Density of states near the Fermi level, density, extinction coefficient at 589 nm and net spin moment per atom of crystals of space group P4/mmm

Below are 6 crystals of space group P4/mmm. Their density of states near the Fermi level, density, extinction coefficient at 589 nm and net spin moment per atom were calculated with PBEsol. The program was VASP 6.6.1.

| crystal | DOS within 0.2 eV of the Fermi level (states/eV per atom) | density (g/cm³) | extinction coefficient at 589 nm | net moment per atom (μB) |
|---|---|---|---|---|
| TaFePb2O6 | 0.31 | 9.895 | 0.312 | 0.37 |
| TaRuPb2O6 | 0.31 | 10.322 | 0.522 | 0.10 |
| Mn4Al5Co | 0.47 | 5.525 | 2.833 | 0.89 |
| Mn4Ga5Ni | 0.48 | 8.276 | 2.890 | 0.94 |
| Mn4Al5Ni | 0.51 | 5.489 | 2.777 | 0.87 |
| AgRu | 1.35 | 11.611 | 4.692 | 0.00 |

The density of states near the Fermi level and the extinction coefficient at 589 nm tend to rise together. There may be exceptions. Not every pair follows the trend. For Mn4Al5Ni, the density of states near the Fermi level is 0.51 states/eV per atom and the extinction coefficient at 589 nm is 2.777. For Mn4Al5Co, they are 0.47 states/eV per atom and 2.833. So Mn4Al5Ni has the higher density of states near the Fermi level but the lower extinction coefficient at 589 nm. The extinction coefficient at 589 nm ranges from 0.312 for TaFePb2O6 to 4.692 for AgRu.